# Point defects in crystals that contain titanium and their change in volume per atom and substitution energy

We look at the change in volume per atom and substitution energy of 10 point defects in crystals that contain titanium. The numbers are calculated, not measured. The method is MACE-MPA-0, and the program is MACE.

| crystal | crystal structure | defect | change in volume (%) | substitution energy (eV) |
|---|---|---|---|---|
| TiNb2N3 | Cmcm | Bi-doped, cell of 24 atoms | 5.156 | 7.6 |
| Ti3SiC2 | P6_3/mmc | N-doped, cell of 48 atoms | -0.106 | -1.8 |
| ZrTiN2 | R-3m | O-doped, cell of 32 atoms | 0.288 | -1.7 |
| Ti2AlC | P6_3/mmc | O-doped, cell of 32 atoms | -0.715 | -3.3 |
| MgTiB2O6 | R-3 | Sb-doped, cell of 40 atoms | 0.772 | 5.2 |
| LaTi2BiO6 | R32 | Cl-doped, cell of 30 atoms | 4.219 | 3.3 |
| TiN | rock salt | Cl-doped, cell of 32 atoms | 3.630 | 4.0 |
| Ti4CN | I-4m2 | O-doped, cell of 30 atoms | -0.330 | -1.6 |
| Ti | P6/mmm | Ag-doped, cell of 36 atoms | -0.244 | 0.6 |
| ZrTiTaN3 | P3m1 | Hf-doped, cell of 24 atoms | 0.813 | -1.6 |

Crystals with a higher substitution energy mostly have a larger change in volume per atom as well. This is a tendency, not a strict rule. One exception is Sb-doped MgTiB2O6 against Cl-doped LaTi2BiO6. Sb-doped MgTiB2O6 has the higher substitution energy (5.2 eV against 3.3 eV). Yet its change in volume per atom is smaller: 0.772 % against 4.219 %. Bi-doped TiNb2N3 has the largest change in volume per atom here, 5.156 %. O-doped Ti2AlC has the smallest, -0.715 %. Split the table into two groups. The 3 crystals that contain carbon average -0.384 % in change in volume per atom. The rest average 2.091 %. The defect energies use the pure elements as the source and sink of atoms. The defects themselves are neutral.